# Crystals that contain copper: density of states near the Fermi level, density and Fermi velocity

Here we collect the density of states near the Fermi level, density and Fermi velocity of 10 crystals that contain copper. The values come from calculations with revTPSS, run in VASP 6.6.1.

| crystal | structure | DOS within 0.2 eV of the Fermi level (states/eV per atom) | density (g/cm³) | mean Fermi velocity (×10⁵ m/s) |
|---|---|---|---|---|
| Cu3Pt | I4/mmm | 0.3 | 13.0 | 7.38 |
| ZnCu | CsCl type | 0.2 | 8.9 | 13.60 |
| AlCu3 | I4/mmm | 0.3 | 7.6 | 9.63 |
| CuSe | zinc blende | 0.8 | 5.9 | 5.36 |
| NiCu | R-3m | 0.8 | 9.5 | 3.54 |
| AlCu2Rh | P4/mmm | 0.2 | 8.6 | 6.49 |
| NiCu3 | I4/mmm | 0.4 | 9.4 | 5.54 |
| Zr2Cu | I4/mmm | 0.6 | 7.2 | 4.12 |
| TiCu3 | Fm-3m | 0.7 | 8.0 | 3.34 |
| CuSe | wurtzite | 0.7 | 5.9 | 4.99 |

The lowest Fermi velocity belongs to TiCu3 (3.34 ×10⁵ m/s). The highest belongs to ZnCu (13.60 ×10⁵ m/s). Crystals with a higher Fermi velocity mostly have a lower density of states near the Fermi level. AlCu3 and AlCu2Rh go against this trend. AlCu3 has the higher Fermi velocity of the two, 9.63 ×10⁵ m/s against 6.49 ×10⁵ m/s. Yet its density of states near the Fermi level is higher: 0.3 states/eV per atom against 0.2 states/eV per atom.